Each row is one of 10 crystals of three elements. The volume per atom, density, band gap and effective hole mass come from calculations with PBEsol. The program was VASP.

```
crystal           volume per atom (Å³)  density (g/cm³)  band gap (eV)  hole mass (mₑ)
Al3Sb2As (P3m1)                   27.1             4.07           0.39           0.181
Cd5Se2S3 (I-4m2)                  26.1             5.19           0.72           0.224
AlGa6As7 (R3m)                    22.7             5.06           0.54           0.087
NaMgAs (P4/nmm)                   22.7             2.98           1.01           0.253
AlGa5P6 (Pm)                      20.2             3.85           1.46           0.227
K2TeO3 (P-3)                      19.9             3.53           3.45           2.098
LiMgP (Pnma)                      17.9             1.93           1.41           0.405
Al3GaS6 (R3)                      17.3             3.29           1.85           0.653
PbSe2O5 (P2_1/c)                  15.4             6.00           2.97           1.456
ScHO2 (Pa-3)                       8.7             3.71           4.02           0.922
```

On the whole, a crystal with a larger band gap also has a larger effective hole mass. This is a tendency, not a law. AlGa6As7 and Al3Sb2As break the pattern. With 0.54 eV against 0.39 eV, AlGa6As7 has the larger band gap. Its effective hole mass of 0.087 mₑ is smaller than the 0.181 mₑ of Al3Sb2As. For the 3 crystals that contain oxygen, the effective hole mass averages 1.492 mₑ. For all the others it averages 0.290 mₑ.